# Shear modulus, Debye temperature, mean nearest-neighbour distance and maximum zone-centre phonon frequency without LO shift across crystals of space group Im-3m

Here we give the shear modulus, Debye temperature, mean nearest-neighbour distance and maximum zone-centre phonon frequency without LO shift for 11 crystals of space group Im-3m. These are calculated values, obtained with MACE-MPA-0 in MACE.

\begin{tabular}{lrrrr}
\hline
crystal & shear modulus (GPa) & elastic Debye temperature (K) & mean nearest-neighbour distance (Å) & max. phonon at Γ, no LO shift (cm⁻¹) \\
\hline
Re3MoO12 & 109 & 572.55 & 1.89 & 848.8 \\
Fe4Co3Ni & 88 & 482.12 & 2.47 & 267.7 \\
NbMo7 & 107 & 436.49 & 2.75 & 251.9 \\
Ti3AlCo4 & 61 & 433.27 & 2.55 & 333.1 \\
V7Ru & 65 & 428.15 & 2.60 & 268.0 \\
Ta4Co7Ge6 & 101 & 415.48 & 2.48 & 295.4 \\
V7Rh & 59 & 407.87 & 2.60 & 279.2 \\
Hf4Ni7Ge6 & 80 & 375.64 & 2.53 & 248.6 \\
Ca3Cu8 & 31 & 304.54 & 2.63 & 212.1 \\
Cs4CaPb3Br12 & 8 & 135.15 & 3.21 & 180.6 \\
Cs4SnPb3Br12 & 8 & 131.14 & 3.23 & 171.6 \\
\hline
\end{tabular}

Where the shear modulus is higher, the Debye temperature is usually higher too. Ta4Co7Ge6 goes against the trend when set beside Ti3AlCo4. Its shear modulus is higher, 101 GPa against 61 GPa, while its Debye temperature is lower, 415.48 K against 433.27 K.